## Cadmium-doped crystals: substitution energy and density of states near the Fermi level

For 10 cadmium-doped crystals, the substitution energy and density of states near the Fermi level listed here were obtained from calculations with r2SCAN, carried out in VASP.

```
crystal    crystal structure                      defect  substitution energy (eV)  DOS within 0.4 eV of the Fermi level (states/eV per atom)
LaMg2            cubic Laves  Cd-doped, cell of 24 atoms                    −0.522                                                        0.9
Li2CuP              P6_3/mmc  Cd-doped, cell of 32 atoms                     2.112                                                        0.1
Al3Cu                 P4/mmm  Cd-doped, cell of 32 atoms                     0.834                                                        0.3
LaMgNi4                F-43m  Cd-doped, cell of 24 atoms                     0.160                                                        0.8
Co                       fcc  Cd-doped, cell of 27 atoms                     1.603                                                        0.7
AlPd                   P2_13  Cd-doped, cell of 32 atoms                     1.665                                                        0.3
Ti3AlC                 Pm-3m  Cd-doped, cell of 35 atoms                     0.556                                                        0.6
Ga3In5Ir4              P-43m  Cd-doped, cell of 24 atoms                     0.592                                                        0.4
Al5Mo                   R-3c  Cd-doped, cell of 36 atoms                     1.063                                                        0.2
LiNi2P2               I4/mmm  Cd-doped, cell of 25 atoms                     1.911                                                        0.5
```

The values of substitution energy lie between −0.522 eV, found for Cd-doped LaMg2, and 2.112 eV, found for Cd-doped Li2CuP. As a rule, the density of states near the Fermi level and the substitution energy move in opposite directions in this table, although individual crystals may depart from this.

An exception is found in Cd-doped Co and Cd-doped Ga3In5Ir4. The density of states near the Fermi level of Cd-doped Co is higher (0.7 states/eV per atom against 0.4 states/eV per atom), but its substitution energy, at 1.603 eV, is higher than that of Cd-doped Ga3In5Ir4, at 0.592 eV. The same irregularity appears in the comparison of Cd-doped LiNi2P2 with Cd-doped Al5Mo. Here the density of states near the Fermi level of Cd-doped LiNi2P2 (0.5 states/eV per atom) is higher than that of Cd-doped Al5Mo (0.2 states/eV per atom), and yet the substitution energy of Cd-doped LiNi2P2 is higher, 1.911 eV against 1.063 eV.

The defects are neutral, and their energies refer to atoms exchanged with the pure elements.